Calculations with SevenNet-l3i5 in SevenNet provided the Young's modulus and transverse speed of sound of the 10 crystals of space group P4/mmm that contain platinum listed here.

```
crystal   Young's modulus (GPa)  transverse speed of sound (km/s)
AuPt                     111.35                               1.4
AgPt                     105.81                               1.6
Pt2SeS                    85.42                               1.6
Zr2CuPt                   76.14                               1.6
Y2ZnPt                    61.32                               1.7
NiPt2Sn                  138.86                               1.8
MnPt                     138.30                               1.9
CoNiPt6                  212.96                               2.1
CoNiPt4                  224.59                               2.2
Mn2Ni5Pt                 179.82                               2.6
```

The transverse speed of sound and the Young's modulus tend to rise together: a higher transverse speed of sound usually comes with a higher Young's modulus. Y2ZnPt and AuPt run against this tendency. The transverse speed of sound is 1.7 km/s for Y2ZnPt and 1.4 km/s for AuPt, but the Young's modulus of Y2ZnPt, 61.32 GPa, is lower than that of AuPt, 111.35 GPa.